# Crystals of three elements: shear modulus and bulk modulus

We calculated the shear modulus and bulk modulus of 10 crystals of three elements with PET-OMat-S. The calculations used UPET 0.3.1. The table gives the results. The mean atomic mass is not a calculated result. It follows from the formula.

```
crystal            shear modulus (GPa)  bulk modulus (GPa)  mean atomic mass (u)
In4CuAu (P4/mmm)                    23                  53                 120.0
NiBiP (Pca2_1)                      28                  88                  99.5
Ta2Co9W (R3m)                      121                 232                  89.7
Sn3SeS2 (P-3m1)                     24                  53                  83.2
Ga4SbAs3 (P6_3mc)                   34                  51                  78.2
NiCuAg (P3m1)                       49                 135                  76.7
CoRuB (Fmmm)                        74                 258                  56.9
Al8SbAs7 (Pmm2)                     38                  64                  53.9
BaCa2S3 (P-3m1)                     32                  50                  52.3
SiSnC2 (P3m1)                      118                 157                  42.7
```

In most cases, a higher bulk modulus goes with a higher shear modulus. Compare In4CuAu with BaCa2S3. The bulk modulus of In4CuAu is higher, at 53 GPa against 50 GPa. But its shear modulus is lower, at 23 GPa against 32 GPa. The shear modulus ranges from 23 GPa for In4CuAu to 121 GPa for Ta2Co9W.